**Films with (110) faces: density of states near the Fermi level and maximum atomic spin moment**

For 9 films with (110) faces we have calculated the density of states near the Fermi level and maximum atomic spin moment with WC, and the runs were done in FLEUR MaX-R8.1. The results are tabulated below. The crystal structures had been relaxed beforehand with PBEsol.

| crystal | crystal structure | film | DOS within 0.2 eV of the Fermi level (states/eV per atom) | max. spin moment of an atom (μB) |
|---|---|---|---|---|
| FePt(110) | P4/mmm | 3.8 Å | 1.0 | 3.075 |
| FeRh(110) | CsCl type | 12.6 Å | 0.9 | 3.199 |
| FeCo(110) | – | 8 Å, Fe at the surface | 0.7 | 2.823 |
| AlCo3Pt2(110) | – | 11 Å, Al at the surface | 1.3 | 1.736 |
| Eu2TeS(110) | P4/mmm | 9.1 Å | 1.9 | 6.815 |
| FeRu2Sn(110) | Heusler | 6.5 Å | 1.1 | 2.957 |
| FeCo2Si(110) | Heusler | 7.8 Å | 0.6 | 2.865 |
| LaCeMg2(110) | Heusler | 5.4 Å | 2.7 | 0.814 |
| Mn2AlAu(110) | Pmmm | 9.0 Å | 0.8 | 3.437 |

As far as this table goes, knowing the density of states near the Fermi level of a crystal tells one little about its maximum atomic spin moment. Splitting the table, the 5 crystals that contain iron average 0.9 states/eV per atom in density of states near the Fermi level, and the rest average 1.7 states/eV per atom.